Net spin moment per atom and Fermi velocity in a set of crystals of three elements

This table holds calculated net spin moment per atom and Fermi velocity for 6 crystals of three elements. The method was MS2, run in GPAW 26.7.0. The geometries come from an earlier relaxation with PBEsol.

| crystal | structure | net moment per atom (μB) | mean Fermi velocity (×10⁵ m/s) |
|---|---|---|---|
| VNiSi | half-Heusler | 0.309 | 1.79 |
| CoMoSi | half-Heusler | 0.251 | 2.09 |
| CoNiCu2 | P4mm | 0.545 | 4.13 |
| Fe2NiSi | F-43m | 1.262 | 4.43 |
| FeCo2Pd | P4/mmm | 1.647 | 4.63 |
| HfCrN2 | P4/mmm | 0.636 | 6.48 |

The net spin moment per atom ranges from 0.251 μB for CoMoSi to 1.647 μB for FeCo2Pd. On the whole, a crystal with a larger net spin moment per atom also has a higher Fermi velocity. This is a tendency, not a law. VNiSi is an exception. Its net spin moment per atom is larger than that of CoMoSi (0.309 μB against 0.251 μB). Yet its Fermi velocity is lower: 1.79 ×10⁵ m/s against 2.09 ×10⁵ m/s.